Point defects in crystals that contain selenium: density of states near the Fermi level and change in volume per atom

Calculated here with rev-vdW-DF2 in VASP: density of states near the Fermi level and change in volume per atom of 14 point defects in crystals that contain selenium, one row per crystal.

| crystal | crystal structure | defect | DOS within 0.4 eV of the Fermi level (states/eV per atom) | change in volume (%) |
|---|---|---|---|---|
| GaIn2SeS3 | P3m1 | Cd-doped, cell of 28 atoms | 0.33 | -0.9 |
| NbPt2Se6 | P-3m1 | 25% Bi | 0.45 | 3.8 |
| ZrSe3 | P2_1/m | 25% La | 0.38 | 6.1 |
| PtSnSe4 | P2/m | Zr-doped, cell of 24 atoms | 0.19 | 0.4 |
| Mo4Te5Se3 | Pm | 20% P | 0.37 | -6.2 |
| ZrPt2Se6 | P-3m1 | As-doped, cell of 36 atoms | 0.23 | -0.5 |
| NbWSe4 | P-3m1 | Ta-doped, cell of 36 atoms | 0.52 | 0.6 |
| TaWTeSe3 | P3m1 | Sb-doped, cell of 24 atoms | 0.58 | 3.0 |
| Cd2TeSe | P4/nmm | 12.5% Ga | 0.27 | -0.9 |
| NbRhTe2Se2 | Pm | S-doped, cell of 24 atoms | 0.30 | -0.5 |
| ZrWTeSe3 | P-3m1 | 16.7% In | 0.28 | 0.0 |
| PtSeS | P3m1 | 8.33% N | 0.20 | -1.9 |
| GeSnSe4 | P2/m | P-doped, cell of 24 atoms | 0.40 | -3.7 |
| SiPbSe3 | R3m | 14.3% Ga | 0.18 | 0.8 |

Range of density of states near the Fermi level: from 0.18 states/eV per atom for SiPbSe3 with 14.3% Ga up to 0.58 states/eV per atom for Sb-doped TaWTeSe3. No clear relation between change in volume per atom and density of states near the Fermi level shows up in this table. Among the 3 crystals that contain tungsten, the mean density of states near the Fermi level comes to 0.46 states/eV per atom, while the others have a mean of 0.30 states/eV per atom.